Crystals that contain strontium compared by band gap and mean nearest-neighbour distance

For 20 crystals that contain strontium we tabulate the band gap and mean nearest-neighbour distance. These are computed results, obtained with r2SCAN using GPAW. Bear in mind that the mean atomic mass is a property of the formula alone and not an output of the calculations.

| crystal | band gap (eV) | mean nearest-neighbour distance (Å) | mean atomic mass (u) |
|---|---|---|---|
| SrHF (P4/nmm) | 3.27 | 2.518 | 35.9 |
| Sr2TiRuO6 (I4/m) | 0.00 | 2.103 | 42.0 |
| SrGeTeO6 (P312) | 4.15 | 1.977 | 42.6 |
| BaSrMgTeO6 (F-43m) | 3.25 | 2.120 | 47.3 |
| Sr2NbInO6 (Fm-3m) | 4.21 | 2.166 | 47.9 |
| Sr2YSbO6 (Fm-3m) | 4.71 | 2.178 | 48.2 |
| Sr4Cl5F3 (P-43m) | 5.80 | 2.848 | 48.7 |
| BaSrZr2O6 (Cmmm) | 3.76 | 2.228 | 50.3 |
| SrCu4CS (P-6m2) | 0.00 | 2.098 | 55.1 |
| BaSrZrHfO6 (F-43m) | 4.00 | 2.252 | 59.1 |
| BaSrPt2O6 (P-6m2) | 2.04 | 2.182 | 71.1 |
| Sr2IBrCl2 (P-6m2) | 3.50 | 2.945 | 75.5 |
| SrLi3GaTe4 (P-43m) | 1.17 | 2.780 | 76.5 |
| SrGe2 (CdI2 type) | 0.00 | 2.775 | 77.6 |
| SrGa3Pd (Cmcm) | 0.00 | 2.666 | 80.6 |
| RbSr3AsSe2 (P4/mmm) | 0.00 | 3.100 | 83.0 |
| SrRh2Ge2 (I4/mmm) | 0.00 | 2.622 | 87.7 |
| SrGa2Pd2 (I4/mmm) | 0.00 | 2.694 | 88.0 |
| SrHfSb2Te2 (P4mm) | 0.00 | 3.081 | 127.5 |
| SrAu5 (P6/mmm) | 0.00 | 2.913 | 178.7 |

The mean atomic mass and the mean nearest-neighbour distance tend to rise together: a higher mean atomic mass mostly goes with a larger mean nearest-neighbour distance. One case running against this is SrCu4CS, whose mean atomic mass (55.1 u) exceeds that of SrHF (35.9 u) while its mean nearest-neighbour distance (2.098 Å) is smaller than that of SrHF (2.518 Å). SrRh2Ge2 also departs from the pattern when set against Sr4Cl5F3: its mean atomic mass is higher (87.7 u against 48.7 u), yet its mean nearest-neighbour distance is smaller (2.622 Å against 2.848 Å).

Calculations of this kind do not show whether all of these crystals can actually be made, and some of them exist only on paper.